The mean nearest-neighbour distance and transverse speed of sound of crystals that contain silver from calculation

For each of 16 crystals that contain silver, the table gives the mean nearest-neighbour distance and transverse speed of sound as calculated with PET-OMat-S in UPET.

| crystal | mean nearest-neighbour distance (Å) | transverse speed of sound (km/s) |
|---|---|---|
| TiAlAg (P6_3/mmc) | 2.69 | 3.00 |
| AgRu3 (Cu3Au type) | 2.75 | 2.91 |
| AgMo3 (Cu3Au type) | 2.82 | 2.83 |
| CuAg2Rh (Cmmm) | 2.75 | 2.02 |
| CoCuAg (Imm2) | 2.59 | 2.01 |
| Zn2AlAgTe4 (I-42m) | 2.68 | 1.87 |
| NiAg2 (Immm) | 2.72 | 1.79 |
| CoAgSn2 (P-3m1) | 2.65 | 1.79 |
| AgAuPd2 (C2/m) | 2.84 | 1.78 |
| ZnAgPt2 (P4/mmm) | 2.71 | 1.77 |
| TiAlAg6 (Pmm2) | 2.85 | 1.75 |
| GaCu2AgSe4 (I-42m) | 2.44 | 1.51 |
| CdAg2SnTe3S (Cc) | 2.65 | 1.51 |
| CuAg3Pd2Sn2 (Pm) | 2.81 | 1.41 |
| Zn3Ag3Ge2 (Pmm2) | 2.80 | 1.20 |
| Ga3Ag2 (P-3m1) | 2.67 | 1.07 |

At the top of the mean nearest-neighbour distance range is TiAlAg6 with 2.85 Å, and at the bottom is GaCu2AgSe4 with 2.44 Å. The transverse speed of sound does not follow the mean nearest-neighbour distance in any clear way here. For AgMo3 the transverse speed of sound is 2.83 km/s and for CuAg3Pd2Sn2 it is 1.41 km/s, a clear difference, even though their mean nearest-neighbour distance values, 2.82 Å and 2.81 Å, are nearly the same.

These results say nothing about whether every crystal here can be made. Some are known only from calculations.